## Net spin moment per atom and band gap of crystals that contain oxygen from calculation

Calculations with the unnamed code at the r2SCAN+rVV10 level yielded the net spin moment per atom and band gap reported below for 8 crystals that contain oxygen. The geometries were taken from earlier relaxations performed with rVV10. The mean atomic mass given in the table follows from the composition alone and does not depend on the calculations.

| crystal | structure | net moment per atom (μB) | band gap (eV) | mean atomic mass (u) |
|---|---|---|---|---|
| NiCuH4O4 | P-1 | 0.300 | 1.2 | 19.0 |
| CoCuH4O4 | P-1 | 0.400 | 0.5 | 19.1 |
| FePtH4O4 | P2/m | 0.208 | 0.0 | 31.9 |
| TiCrBr2O2 | Pmm2 | 0.667 | 0.0 | 48.6 |
| FeNiH4O4 | P2/m | 0.600 | 0.6 | 18.3 |
| VCuH4O4 | P-1 | 0.200 | 0.7 | 18.3 |
| TiCrCl2O2 | Pmm2 | 0.667 | 0.0 | 33.8 |
| NiO | rock salt | 1.000 | 1.0 | 37.3 |

Of all entries, NiO shows the largest net spin moment per atom, 1.000 μB, and VCuH4O4 the smallest, 0.200 μB. A higher mean atomic mass is mostly found in crystals whose net spin moment per atom is also larger.

For FeNiH4O4 and FePtH4O4 the tendency does not hold. With 0.600 μB, the net spin moment per atom of FeNiH4O4 is larger than the 0.208 μB of FePtH4O4, yet its mean atomic mass, 18.3 u, is lower than 31.9 u. Averaged over the 5 crystals that contain hydrogen, the net spin moment per atom is 0.342 μB, compared with 0.778 μB for the others.